## Crystals that contain silicon: computed c-axis product of resistivity and mean free path, mean nearest-neighbour distance and basal-plane Drude plasma energy

The table lists c-axis product of resistivity and mean free path, mean nearest-neighbour distance and basal-plane Drude plasma energy for 8 crystals that contain silicon, calculated at the PBEsol level with the unnamed plane-wave code.

\begin{tabular}{lrrr}
\hline
crystal & c-axis product of resistivity and mean free path (×10⁻¹⁶ Ω m²) & mean nearest-neighbour distance (Å) & basal-plane Drude plasma energy (eV) \\
\hline
WSiC2 (P-4m2) & 8.5 & 1.940 & 5.964 \\
TaVSi (P4/nmm) & 22.0 & 2.481 & 4.311 \\
RuMoSiC (P3m1) & 19.2 & 2.224 & 4.291 \\
NbWSi3Ge (P4mm) & 62.9 & 2.634 & 4.235 \\
Ru2SiGe3 (P3m1) & 22.7 & 2.435 & 4.242 \\
LuCu2Si2 (I4/mmm) & 16.3 & 2.451 & 4.978 \\
CaNi2Si2 (I4/mmm) & 11.0 & 2.436 & 5.462 \\
TaSiB2 (R-3m) & 6.4 & 2.205 & 6.405 \\
\hline
\end{tabular}

The mean nearest-neighbour distance ranges from 1.940 Å for WSiC2 to 2.634 Å for NbWSi3Ge. Where the c-axis product of resistivity and mean free path is larger, the mean nearest-neighbour distance is mostly larger too.

The tendency does not hold for RuMoSiC and CaNi2Si2. With a larger c-axis product of resistivity and mean free path (19.2 ×10⁻¹⁶ Ω m² against 11.0 ×10⁻¹⁶ Ω m²), RuMoSiC still has a smaller mean nearest-neighbour distance (2.224 Å against 2.436 Å). The comparison of Ru2SiGe3 with LuCu2Si2 gives one more exception. Although Ru2SiGe3 has the larger c-axis product of resistivity and mean free path of the two, 22.7 ×10⁻¹⁶ Ω m² against 16.3 ×10⁻¹⁶ Ω m², its mean nearest-neighbour distance of 2.435 Å is smaller than the 2.451 Å found for LuCu2Si2.